For 8 point defects in crystals that contain carbon I give here the change in volume per atom, density of states near the Fermi level and distance to the site's neighbours. The values come from my own calculations with r2SCAN, run in VASP.

| crystal | crystal structure | defect | change in volume (%) | DOS within 0.4 eV of the Fermi level (states/eV per atom) | mean distance to neighbours (Å) |
|---|---|---|---|---|---|
| TiNb3Mo2C3 | P3m1 | 8.33% N | -0.16 | 0.499 | 2.1481 |
| VC | rock salt | N-doped, cell of 32 atoms | -0.13 | 0.527 | 2.1325 |
| HfTa2C3 | P2/m | 25% Nb | 0.22 | 0.272 | 2.2725 |
| Si3C | P-4m2 | 8.33% Al | 0.35 | 0.163 | 2.3371 |
| Ta3AlC2 | P6_3/mmc | 5.56% Zr | 0.90 | 0.217 | 2.2697 |
| Zr3TiC4 | Pm-3m | Cl-doped, cell of 32 atoms | 2.48 | 0.208 | 2.4856 |
| TiVCN | R3m | 14.3% Sn | 2.50 | 0.430 | 2.1777 |
| Zr2HfCN2 | P3m1 | 25% S | 7.81 | 0.331 | 2.6684 |

The change in volume per atom ranges from -0.16 % for TiNb3Mo2C3 with 8.33% N to 7.81 % for Zr2HfCN2 with 25% S. On the whole, the distance to the site's neighbours is larger where the change in volume per atom is larger. TiVCN with 14.3% Sn has a larger change in volume per atom than Si3C with 8.33% Al (2.50 % against 0.35 %), yet its distance to the site's neighbours is smaller: 2.1777 Å against 2.3371 Å.